### Calculated volume per atom, band gap and formation energy of crystals of space group P4/mmm that contain lead

For 13 crystals of space group P4/mmm that contain lead, volume per atom, band gap and formation energy were calculated with AM05, using SIESTA. Mean atomic masses come from the formulas, not from the calculations.

| crystal | volume per atom (Å³) | mean atomic mass (u) | band gap (eV) | formation energy (eV/atom) |
|---|---|---|---|---|
| CsPbIF2 | 32.5 | 101.00 | 2.0 | -1.998 |
| CaTi2PbO6 | 11.8 | 43.90 | 1.9 | -2.782 |
| BaTi2PbO6 | 12.4 | 53.63 | 1.8 | -2.802 |
| ZrTiPb2O6 | 13.3 | 64.95 | 1.7 | -2.407 |
| CsPbICl2 | 41.5 | 107.58 | 1.5 | -1.498 |
| CsPbIBr2 | 45.1 | 125.36 | 1.4 | -1.401 |
| Rb2CdPbCl6 | 33.0 | 70.32 | 1.2 | -1.507 |
| Rb2CdPbBr6 | 38.2 | 97.00 | 0.7 | -1.339 |
| Sr2ZrPbO6 | 14.8 | 56.97 | 0.4 | -2.483 |
| Rb2CdPbI6 | 47.0 | 125.19 | 0.3 | -1.089 |
| CaSnPb2 | 28.6 | 143.30 | 0.0 | -0.390 |
| CuPbO2 | 13.4 | 75.69 | 0.0 | -0.790 |
| Al2SnPbO6 | 10.5 | 47.59 | 0.0 | -1.990 |

The band gap and the formation energy tend to move in opposite directions: a larger band gap mostly comes with a lower formation energy. CsPbICl2 does not fit this trend. Its band gap is larger than that of Sr2ZrPbO6 (1.5 eV against 0.4 eV), yet its formation energy is higher (-1.498 eV/atom against -2.483 eV/atom).

The tendency also fails for Rb2CdPbBr6 and Al2SnPbO6. With 0.7 eV against 0.0 eV, Rb2CdPbBr6 has the larger band gap, while its formation energy is higher: -1.339 eV/atom against -1.990 eV/atom. Mean band gap: 1.8 eV for the 3 crystals that contain titanium, 0.8 eV for the rest. Going down the group, the band gap decreases at every step: CsPbIF2 2.0 eV, CsPbICl2 1.5 eV, CsPbIBr2 1.4 eV.